## Transverse speed of sound, maximum zone-centre phonon frequency without LO shift, lattice parameter a and Poisson's ratio for a set of crystals of space group Pc

We report calculated transverse speed of sound, maximum zone-centre phonon frequency without LO shift, lattice parameter a and Poisson's ratio for 8 crystals of space group Pc. Calculations used PET-OMAD-S in UPET 0.3.1.

```
crystal	transverse speed of sound (km/s)	max. phonon at Γ, no LO shift (cm⁻¹)	a (Å)	Poisson's ratio
TaNbN2	4.066	550.6	4.075	0.238
VMo3C2	3.998	724.1	4.635	0.285
TaNbP2	3.354	397.5	4.691	0.273
HfWO4	2.846	698.2	4.980	0.337
Mg2SiGeN4	4.928	860.8	5.089	0.260
TaNbSb2	2.512	255.3	5.216	0.298
TaNbBi2	1.824	219.2	5.365	0.339
HfTiS4	2.660	397.6	5.932	0.292
```

A higher transverse speed of sound is mostly accompanied by a higher maximum zone-centre phonon frequency without LO shift. Compared with VMo3C2, TaNbN2 has a higher transverse speed of sound (4.066 km/s against 3.998 km/s), while its maximum zone-centre phonon frequency without LO shift is lower (550.6 cm⁻¹ against 724.1 cm⁻¹).